Calculated effective electron mass and minimum direct gap of crystals of space group Cm

For 10 crystals of space group Cm I have computed the effective electron mass and minimum direct gap with PBE, using GPAW 26.7.0. The results are collected in the table below. The mean atomic mass in the table is not a result of the calculations. It follows directly from the chemical formula.

| crystal | electron mass (mₑ) | minimum direct gap (eV) | mean atomic mass (u) |
|---|---|---|---|
| CaZrO3 | 1.19 | 3.15 | 36 |
| MgZrO3 | 1.47 | 3.06 | 33 |
| Ag2P2Te3S3 | 1.19 | 0.77 | 76 |
| Sc2TiSiO7 | 3.20 | 4.08 | 25 |
| Li2P2Te3S3 | 0.72 | 1.29 | 55 |
| Si3Pb2C5 | 0.32 | 1.11 | 56 |
| InB2N3 | 0.54 | 2.50 | 30 |
| SrZrO3 | 1.35 | 3.69 | 45 |
| MgGe2PbN4 | 0.58 | 1.43 | 54 |
| Zn4Te2SeS | 0.10 | 0.93 | 78 |

The largest effective electron mass in the table belongs to Sc2TiSiO7 and the smallest to Zn4Te2SeS. On the whole, crystals with a larger minimum direct gap also have a larger effective electron mass, although the rule is not without exceptions.

A counterexample: InB2N3 (minimum direct gap 2.50 eV, effective electron mass 0.54 mₑ) and Ag2P2Te3S3 (minimum direct gap 0.77 eV, effective electron mass 1.19 mₑ). The minimum direct gap of InB2N3 is larger, yet its effective electron mass is smaller. The series MgZrO3 1.47 mₑ, CaZrO3 1.19 mₑ, SrZrO3 1.35 mₑ, in which only one element changes down a group, shows no consistent rise or fall in the effective electron mass. Averaged over the 4 crystals that contain oxygen, the effective electron mass is 1.80 mₑ. For the remaining crystals the mean is 0.57 mₑ.